### Crystals of space group C222_1 that contain arsenic: calculated lattice parameter b and lattice parameter a

The table that follows reports the lattice parameter b and lattice parameter a of 8 crystals of space group C222_1 that contain arsenic, each calculated with GFN1-xTB in tblite 0.8.0.

| crystal | b (Å) | a (Å) |
|---|---|---|
| In3As2P | 18.090 | 6.0385 |
| In3AsP2 | 17.990 | 6.0018 |
| Ga2InAs3 | 17.218 | 5.7992 |
| AlGa2As3 | 17.109 | 5.7006 |
| Ga3AsP2 | 17.041 | 5.6805 |
| AlGa2AsP2 | 16.852 | 5.6369 |
| Al3As2P | 16.671 | 5.5618 |
| Al3AsP2 | 16.656 | 5.5542 |

The largest lattice parameter b in the table belongs to In3As2P (18.090 Å), and the smallest belongs to Al3AsP2 (16.656 Å). The lattice parameter a and the lattice parameter b rank these crystals identically, with no crystal out of place. Of the entries, 3 crystals contain indium, and their mean lattice parameter b is 17.766 Å, whereas the remaining crystals average 16.866 Å. The series Al3AsP2 16.656 Å, Ga3AsP2 17.041 Å, In3AsP2 17.990 Å differs only in one element, which descends its group, and the lattice parameter b rises with each step.